### Elastic constant C12, mean nearest-neighbour distance and transverse speed of sound for a set of crystals of space group Pm-3n

The values below are calculated, not measured. They give the elastic constant C12, mean nearest-neighbour distance and transverse speed of sound of 11 crystals of space group Pm-3n, from SevenNet-0 runs in SevenNet 0.13.0.

| crystal | C12 (GPa) | mean nearest-neighbour distance (Å) | transverse speed of sound (km/s) |
|---|---|---|---|
| MgZr3 | 55.4 | 2.9146 | 1.70 |
| Zr3Tl | 64.8 | 2.9291 | 1.28 |
| Nb3Bi | 84.9 | 2.7785 | 1.68 |
| Nb3Sb | 127.5 | 2.7346 | 2.83 |
| V3Ni | 131.9 | 2.4087 | 2.47 |
| Nb3Hg | 137.5 | 2.7337 | 2.02 |
| Nb3Ni | 143.2 | 2.6284 | 2.20 |
| Nb3Co | 159.6 | 2.6135 | 2.40 |
| Ta3Au | 160.3 | 2.7017 | 1.55 |
| Ta3Sb | 164.6 | 2.7294 | 2.30 |
| ReMo3 | 234.1 | 2.5850 | 2.49 |

In most cases, a crystal with a higher elastic constant C12 has a smaller mean nearest-neighbour distance. This is a tendency, not a law. V3Ni and Ta3Sb are a counterexample. With 164.6 GPa against 131.9 GPa, Ta3Sb has the higher elastic constant C12. But its mean nearest-neighbour distance is larger: 2.7294 Å, against 2.4087 Å for V3Ni. The mean nearest-neighbour distance is largest for Zr3Tl (2.9291 Å) and smallest for V3Ni (2.4087 Å).